We report the lattice parameter a, elastic constant C11, minimum optical phonon frequency and elastic constant C12 of 6 crystals with the antifluorite structure. All values were obtained from PET-MAD-S 1.6 calculations performed with UPET 0.3.1.

| crystal | a (Å) | C11 (GPa) | min. optical phonon at Γ (cm⁻¹) | C12 (GPa) |
|---|---|---|---|---|
| In2Pb | 7.3453 | 31.08 | 72 | 38 |
| Ag2Pb | 6.6874 | 37.32 | 72 | 50 |
| In2Au | 6.5742 | 79.59 | 108 | 55 |
| Zn2Si | 5.8723 | 97.34 | 129 | 61 |
| Ga2Au | 6.0923 | 102.18 | 134 | 81 |
| Al2Au | 6.0281 | 134.65 | 213 | 85 |

Of all entries, In2Pb shows the largest lattice parameter a, 7.3453 Å, whereas the lattice parameter a of Zn2Si, 5.8723 Å, is the smallest. The elastic constant C12 generally runs counter to the lattice parameter a, being lower in crystals whose lattice parameter a is larger.

A counterexample is given by Ga2Au and Zn2Si. With a lattice parameter a of 6.0923 Å, Ga2Au exceeds Zn2Si (5.8723 Å) in this respect, but its elastic constant C12, 81 GPa, is higher than the 61 GPa found for Zn2Si. For Al2Au 6.0281 Å, Ga2Au 6.0923 Å, In2Au 6.5742 Å, the lattice parameter a increases consistently as the varied element moves down its group.